Calculated values: lattice parameter c and density of states near the Fermi level of crystals of space group P-6

Below, 7 crystals of space group P-6 with their lattice parameter c and density of states near the Fermi level, each value calculated at the PBEsol level in SIESTA 5.4.2. Calculations of this kind don't show whether all of these crystals can be made. Some of them exist only on paper.

| crystal | c (Å) | DOS within 0.2 eV of the Fermi level (states/eV per atom) |
|---|---|---|
| Pt6SiGe2 | 3.4937 | 0.216 |
| Ni3Pd3Si2Ge | 3.4740 | 0.250 |
| NbV2N3 | 2.7771 | 0.282 |
| Hf6AlBSb | 3.5339 | 0.467 |
| Ti6AlBSb | 3.3546 | 0.636 |
| Ru6SiGe2 | 3.8256 | 0.829 |
| Mn6AlBSb | 2.9243 | 0.983 |

I see no consistent connection between density of states near the Fermi level and lattice parameter c in these data. For the 3 entries that contain boron, the average density of states near the Fermi level comes to 0.695 states/eV per atom, and for the remainder to 0.394 states/eV per atom. The highest density of states near the Fermi level in the table belongs to Mn6AlBSb (0.983 states/eV per atom), the lowest to Pt6SiGe2 (0.216 states/eV per atom).